Table of band gap on the k-point mesh and net spin moment per atom for crystals that contain manganese

Below are calculated band gap on the k-point mesh and net spin moment per atom for 8 crystals that contain manganese. The values come from PBE+U calculations run in VASP. Zero stands for any gap under 0.1 eV.

| crystal | structure | gap on the k-point mesh (eV) | net moment per atom (μB) |
|---|---|---|---|
| K2NaMn2F7 | I4/mmm | 3.34 | 0.0 |
| MnWO3F2 | Cmcm | 3.17 | 0.0 |
| SrMnSi3O9 | P-6c2 | 2.10 | 0.0 |
| TiMn3B2O8 | Pmc2_1 | 1.27 | 0.4 |
| Mn3SiSn3O8 | Cmc2_1 | 0.68 | 0.3 |
| VMn2CrO6 | P2_1/m | 0.64 | 0.7 |
| Mn3Cr2FeO8 | R-3m | 0.18 | 1.6 |
| LuMnAgO4 | Pbcm | 0.00 | 0.4 |

Crystals with a larger net spin moment per atom tend to have a smaller band gap on the k-point mesh. The trend does not hold for VMn2CrO6 compared with LuMnAgO4. With a net spin moment per atom of 0.7 μB against 0.4 μB, VMn2CrO6 still has the larger band gap on the k-point mesh, 0.64 eV against 0.00 eV.